Calculated density, longitudinal speed of sound and shear modulus for crystals of space group Ama2

The table lists 8 crystals of space group Ama2 with their density, longitudinal speed of sound and shear modulus. We calculated these values with PET-MAD-S 1.6, using UPET 0.3.1.

| crystal | density (g/cm³) | longitudinal speed of sound (km/s) | shear modulus (GPa) |
|---|---|---|---|
| SnPb2S4 | 5.818 | 2.745 | 10.4 |
| Cu2HgGeTe4 | 6.510 | 3.220 | 15.5 |
| Al2CuAgTe4 | 5.215 | 3.645 | 16.4 |
| Mg2AlAgS4 | 2.937 | 5.540 | 20.3 |
| ZnBePb2As4 | 6.541 | 3.904 | 32.5 |
| Nb2VSn | 8.434 | 4.967 | 50.1 |
| TaW3 | 18.250 | 4.540 | 112.2 |
| HfWN2 | 14.928 | 6.242 | 220.8 |

Crystals with a higher longitudinal speed of sound tend to have a higher shear modulus. The trend is not strict. Mg2AlAgS4 and TaW3 run against this trend. Mg2AlAgS4 has the higher longitudinal speed of sound (5.540 km/s against 4.540 km/s). Yet its shear modulus is lower (20.3 GPa against 112.2 GPa). At 220.8 GPa, HfWN2 shows the highest shear modulus of the set. SnPb2S4 shows the lowest, with 10.4 GPa.